The table below lists the maximum gap near the Fermi level and change in volume per atom of 9 point defects in crystals that contain potassium, all calculated with LDA in VASP.

```
crystal,crystal structure,defect,max. gap near the Fermi level (eV),change in volume (%)
KNbO3,P4mm,"16.7% W, +2.25% biaxial strain in the (001) plane",1.477,-0.5
KScO2,R-3m,"Eu-doped, cell of 28 atoms",3.055,-1.3
KNaH2,P4/mmm,25% Sr,1.798,-1.3
RbKCl2,P4/mmm,"Cu-doped, cell of 32 atoms",2.692,-1.1
RbKIBr,R3m,"Te-doped, cell of 28 atoms",2.769,1.5
K2PtS2,Immm,"Cu-doped, cell of 35 atoms",0.773,-0.4
K2TaNbO6,P4/mmm,"Ti-doped, cell of 40 atoms",1.496,-0.6
KLaTi2O6,P4/mmm,16.7% N,1.111,2.0
K2BrCl,R-3m,25% Se,3.411,2.4
```

Within this set, the maximum gap near the Fermi level of a crystal gives little indication of its change in volume per atom.